Calculated formation energy and band gap of crystals of space group P-42m that contain oxygen

Calculated values of formation energy and band gap follow for 9 crystals of space group P-42m that contain oxygen. Method: PBEsol. Program: VASP.

| crystal | formation energy (eV/atom) | band gap (eV) |
|---|---|---|
| InAuO | -0.174 | 0.00 |
| LiInO | -0.979 | 0.00 |
| InCuO | -0.397 | 0.00 |
| InAgO | -0.244 | 0.00 |
| NaAgO | -0.616 | 0.72 |
| ZrHf2MoO8 | -3.128 | 0.87 |
| Li8SO3 | -1.465 | 2.49 |
| Hf2TiGeO8 | -3.067 | 2.85 |
| Zr2HfTiO8 | -3.474 | 3.39 |

On the whole, the formation energy is lower where the band gap is larger. Not every pair follows the tendency. NaAgO has a larger band gap than LiInO (0.72 eV and 0.00 eV), but its formation energy is higher (-0.616 eV/atom and -0.979 eV/atom). In the series InCuO -0.397 eV/atom, InAgO -0.244 eV/atom, InAuO -0.174 eV/atom, one element moves down a group and the formation energy rises at each step. The formation energy ranges from -3.474 eV/atom for Zr2HfTiO8 to -0.174 eV/atom for InAuO. The 3 crystals that contain hafnium have a mean formation energy of -3.223 eV/atom. The others average -0.646 eV/atom.